The values of work function and density of states near the Fermi level shown here for 8 films that contain antimony were obtained from calculations with PBEsol, run in VASP 6.6.1.

| crystal | crystal structure | film | work function (eV) | DOS within 0.2 eV of the Fermi level (states/eV per atom) |
|---|---|---|---|---|
| In2BSb3(100) | Imm2 | 6.3 Å | 4.558 | 0.265 |
| GaSb(100) | – | 14 Å, Sb at the surface | 4.337 | 0.436 |
| InPd2Sb(100) | Pmn2_1 | 3.9 Å | 4.327 | 0.679 |
| InAu3BiSb(100) | P2_1/m | 14.8 Å | 4.226 | 0.404 |
| LaPd2Sb2(100) | P4/nmm | 9.3 Å | 4.153 | 0.540 |
| Th2BiSb(001) | – | 13 Å, Bi at the surface | 3.776 | 0.764 |
| ScTiFe2Sb2(110) | – | 8 Å, Sc at the surface | 3.717 | 1.035 |
| Sc2Sb(101) | – | 7 Å, Sc at the surface | 2.625 | 1.306 |

Among these crystals, In2BSb3(100) has the largest work function, 4.558 eV, and Sc2Sb(101) has the smallest, 2.625 eV. Crystals with a higher density of states near the Fermi level tend to have a smaller work function, though not in every case. A departure from this pattern is seen for GaSb(100) and InAu3BiSb(100). Their densities of states near the Fermi level are 0.436 states/eV per atom and 0.404 states/eV per atom, so GaSb(100) has the higher density of states near the Fermi level, but the work functions are 4.337 eV and 4.226 eV, so the work function of GaSb(100) is larger.